Here we collect 8 crystals of space group P4/mmm and their minimum direct gap and effective electron mass. Every value was calculated with PBE, using SIESTA 5.4.2. The crystal structures had been relaxed with r2SCAN before these calculations.

```
crystal	minimum direct gap (eV)	electron mass (mₑ)
HfSnSO2	0.71	0.125
Ba2TiPbO6	1.14	0.292
Ba4CaSn5O15	1.27	0.152
SrSn2PbO6	2.00	0.211
SrCaTi2O6	2.15	0.544
KHf2BiO6	2.79	0.453
SrCaZr2O6	3.59	0.499
SrCaHf2O6	4.01	0.485
```

In terms of effective electron mass, HfSnSO2 sits at the low end with 0.125 mₑ and SrCaTi2O6 at the high end with 0.544 mₑ. There is a rough trend that the minimum direct gap is larger where the effective electron mass is larger. SrCaTi2O6 and SrCaHf2O6 go the other way. Although the effective electron mass of SrCaTi2O6 (0.544 mₑ) is larger than that of SrCaHf2O6 (0.485 mₑ), the minimum direct gap of SrCaTi2O6 (2.15 eV) is smaller than that of SrCaHf2O6 (4.01 eV).

Keep in mind that these calculations say nothing about whether every crystal here can be made. Some are known only on paper.